I used UPET 0.3.1 with PET-OMat-S to calculate the Poisson's ratio, elastic constant C33 and minimum optical phonon frequency of 13 crystals of three elements. The table collects the results. The mean atomic mass is listed for reference and follows from the formula alone.

| crystal | structure | mean atomic mass (u) | Poisson's ratio | C33 (GPa) | min. optical phonon at Γ (cm⁻¹) |
|---|---|---|---|---|---|
| CoCuSi4 | R-3m | 39.14 | 0.368 | 179.3 | 89.8 |
| CoNiCu2 | I-4m2 | 61.18 | 0.330 | 225.6 | 187.2 |
| LiScC2 | P4/nmm | 18.98 | 0.203 | 238.7 | 176.9 |
| Ga2IrRu | P4/mmm | 108.18 | 0.315 | 333.1 | 81.2 |
| Mg5Co9As7 | P-6 | 56.02 | 0.351 | 166.4 | 72.8 |
| TaAl2Rh | P4/mmm | 84.46 | 0.326 | 237.7 | 82.1 |
| ZnSnAs2 | I-42d | 83.48 | 0.270 | 75.9 | 56.7 |
| TaNb2W5 | I4/mmm | 160.75 | 0.349 | 380.2 | 130.3 |
| Na5Sr2Bi3 | I4/mmm | 91.71 | 0.264 | 24.7 | 16.7 |
| Cd5Te4Se | R3m | 115.14 | 0.333 | 62.3 | 20.9 |
| Cu2AgN | P4/mmm | 62.24 | 0.353 | 169.4 | 61.5 |
| Be4HgTe5 | I-4 | 87.46 | 0.257 | 81.1 | 56.8 |
| Mn4Co3Pd | P4/mmm | 62.87 | 0.328 | 296.3 | 91.5 |

I find that a higher minimum optical phonon frequency usually goes with a higher elastic constant C33 here. The tendency does not hold for CoNiCu2 and Ga2IrRu. The minimum optical phonon frequency of CoNiCu2 is higher (187.2 cm⁻¹ against 81.2 cm⁻¹), but its elastic constant C33 (225.6 GPa) is lower than that of Ga2IrRu (333.1 GPa). No crystal here has an elastic constant C33 above that of TaNb2W5 (380.2 GPa) or below that of Na5Sr2Bi3 (24.7 GPa).